The following table gives density of states near the Fermi level and mean nearest-neighbour distance for each of 13 crystals of space group I4/mmm that contain lanthanum, as calculated at the PBEsol level in VASP 6.6.1.

| crystal | DOS within 0.2 eV of the Fermi level (states/eV per atom) | mean nearest-neighbour distance (Å) |
|---|---|---|
| La2MnN2Cl2 | 0.34 | 2.418 |
| LaCo2Si2 | 0.77 | 2.436 |
| LaCo2As2 | 0.56 | 2.491 |
| LaCu2PS2 | 1.31 | 2.492 |
| LaCu2Si2 | 0.28 | 2.553 |
| LaRh2Si2 | 0.52 | 2.555 |
| La2AsO2 | 0.23 | 2.564 |
| LaIr2Si2 | 0.39 | 2.564 |
| La2SbO2 | 0.17 | 2.599 |
| La2BiO2 | 0.16 | 2.613 |
| LaAl4 | 0.50 | 2.734 |
| La2Hg | 1.29 | 3.296 |
| La | 1.92 | 3.555 |

The mean nearest-neighbour distance ranges from 2.418 Å for La2MnN2Cl2 to 3.555 Å for La. For these crystals, knowing the mean nearest-neighbour distance says little about the density of states near the Fermi level. A similar mean nearest-neighbour distance does not imply a similar density of states near the Fermi level here. For LaCo2As2 the mean nearest-neighbour distance is 2.491 Å and the density of states near the Fermi level 0.56 states/eV per atom, for LaCu2PS2 the mean nearest-neighbour distance is 2.492 Å and the density of states near the Fermi level 1.31 states/eV per atom.